The table lists the effective electron mass, band gap and density of 11 crystals that contain oxygen. All values were calculated with PBE in VASP 6.6.1.

| crystal | electron mass (mₑ) | band gap (eV) | density (g/cm³) |
|---|---|---|---|
| MgZn6O7 (Cm) | 0.17 | 0.9 | 5.1 |
| Bi4PClO4 (C2/m) | 0.20 | 0.5 | 8.2 |
| Ti2Pb4Sb2O13 (Imm2) | 0.32 | 1.3 | 7.8 |
| AuAsO2 (R-3m) | 0.42 | 0.3 | 8.5 |
| NaNbBi2O6 (P4mm) | 0.43 | 1.5 | 6.9 |
| AlPO4 (P3_221) | 0.52 | 5.6 | 2.4 |
| K2CdSe2O6 (R-3m) | 0.61 | 3.5 | 3.9 |
| BeSO4 (F-43m) | 0.69 | 6.1 | 1.9 |
| Na3AuO2 (R-3c) | 0.96 | 2.2 | 4.9 |
| ZrTiO4 (Pmmn) | 0.97 | 2.3 | 5.2 |
| La2GePbO6 (I4/m) | 1.32 | 1.6 | 7.4 |

Crystals with a higher density mostly have a smaller band gap. An exception appears with La2GePbO6 and MgZn6O7. With 7.4 g/cm³, La2GePbO6 has the higher density, while MgZn6O7 has 5.1 g/cm³. The band gap of La2GePbO6, 1.6 eV, is larger than the 0.9 eV of MgZn6O7. Sorted by density, the table starts with BeSO4 at 1.9 g/cm³. It ends with AuAsO2 at 8.5 g/cm³. Known property of PBE: its band gaps are usually smaller than measured ones. PBE usually gives volumes slightly larger than measured. Densities are therefore slightly too low.